Below are 14 crystals that contain zirconium. The formation energy, density and density of states near the Fermi level shown for them are PBEsol results from VASP 6.6.1.

| crystal | structure | formation energy (eV/atom) | density (g/cm³) | DOS within 0.2 eV of the Fermi level (states/eV per atom) |
|---|---|---|---|---|
| ZrTi5C2N2 | C2 | -1.165 | 5.4 | 0.761 |
| Zr2Ru3MoSi3 | Amm2 | -0.793 | 8.2 | 0.576 |
| ZrAs | NiAs type | -1.138 | 6.8 | 0.606 |
| ZrZn4Sb2P2 | P4/mmm | -0.168 | 5.7 | 0.239 |
| Zr4AlCd | P-6m2 | -0.217 | 6.7 | 0.857 |
| ZrTi2NiSi4 | Pm | -0.618 | 4.9 | 0.579 |
| ZrPd | CsCl type | -0.591 | 9.1 | 1.137 |
| ZrCuSiP | P4/nmm | -0.818 | 6.0 | 0.166 |
| ZrS | zinc blende | -1.020 | 4.5 | 1.070 |
| Zr2Al | P6_3/mmc | -0.370 | 5.8 | 0.918 |
| ZrNb3N4 | C2/m | -1.417 | 8.2 | 0.318 |
| ZrHfV2Si4 | Pm | -0.682 | 6.7 | 0.659 |
| ZrGe | NiAs type | -0.614 | 6.5 | 0.360 |
| Zr3W2N5 | P-6m2 | -1.180 | 10.6 | 0.254 |

ZrZn4Sb2P2 has the highest formation energy here, -0.168 eV/atom. ZrNb3N4 has the lowest, -1.417 eV/atom. Does the density follow the formation energy? In this table, not in any clear way. Compare ZrTi5C2N2 and Zr3W2N5. Their formation energy is nearly the same, -1.165 eV/atom and -1.180 eV/atom. Their density is clearly different, 5.4 g/cm³ and 10.6 g/cm³.